**Computed substitution energy and maximum gap near the Fermi level for selected aluminium-doped crystals**

We calculated the substitution energy and maximum gap near the Fermi level for 10 aluminium-doped crystals with r2SCAN in VASP 6.6.1. The results are given in the table.

```
crystal        crystal structure                      defect  substitution energy (eV)  max. gap near the Fermi level (eV)
Zn3Hg3Te2Se3S               P31m  Al-doped, cell of 36 atoms                      0.47                                0.33
GaAgO2                      R-3m  Al-doped, cell of 52 atoms                     -3.06                                1.16
YGaO3                       Pnma  Al-doped, cell of 40 atoms                     -3.18                                5.01
Ga5InP6                     P3m1  Al-doped, cell of 36 atoms                     -0.48                                1.32
Zn2CdHgS4                   P3m1  Al-doped, cell of 32 atoms                      0.53                                0.93
MgGeP2                     I-42d  Al-doped, cell of 32 atoms                     -0.06                                1.75
Cs2PtI6                    Fm-3m  Al-doped, cell of 36 atoms                     -1.31                                0.64
GaBiTeO6                    P312  Al-doped, cell of 54 atoms                     -3.18                                2.85
CdSbS2Br                    C2/m  Al-doped, cell of 30 atoms                      0.08                                1.72
SiGe3                      P-6m2  Al-doped, cell of 32 atoms                      0.27                                0.34
```

The table showed a tendency for the substitution energy to be lower in crystals whose maximum gap near the Fermi level was larger. One exception was Al-doped MgGeP2. Its maximum gap near the Fermi level of 1.75 eV was larger than the 1.16 eV of Al-doped GaAgO2, but its substitution energy of -0.06 eV was higher than the -3.06 eV of Al-doped GaAgO2. The 3 crystals that contain oxygen had a mean substitution energy of -3.14 eV, against -0.07 eV for the rest.

The defect energies were computed for neutral defects, with atoms exchanged with the pure elements.